## Calculated minimum direct gaps for crystals that contain phosphorus

Here we compare minimum direct gaps for 11 crystals that contain phosphorus. The values come from calculations with mBJ, run in VASP 6.6.1. The geometry was not relaxed here. That step used PBEsol beforehand. Mean atomic mass needs no calculation. The formula alone gives it.

```
crystal            mean atomic mass (u)  minimum direct gap (eV)
Ga3AsP2 (I-4m2)                      58                     2.26
ZnSnP2 (I-42d)                       62                     1.69
GaInP2 (R3m)                         62                     1.69
GaAlP2 (R3m)                         40                     2.83
B3SbAsP (P3m1)                       43                     2.00
AlCuSn2P4 (I-4)                      56                     1.25
Al2GaAs2P (P3m1)                     51                     2.22
BaMg2P2 (P-3m1)                      50                     2.40
Al3AsP2 (P3m1)                       36                     3.08
Al2GaP3 (I-4m2)                      36                     2.67
GaIn2AsP2 (I-4m2)                    73                     1.42
```

The largest minimum direct gap belongs to Al3AsP2 (3.08 eV). The smallest minimum direct gap belongs to AlCuSn2P4 (1.25 eV). Mean atomic mass and minimum direct gap tend to move in opposite directions. Where the mean atomic mass is higher, the minimum direct gap is mostly smaller. One exception is ZnSnP2 compared with AlCuSn2P4. The mean atomic mass of ZnSnP2 is higher (62 u against 56 u). Its minimum direct gap, 1.69 eV, is still larger than the 1.25 eV of AlCuSn2P4.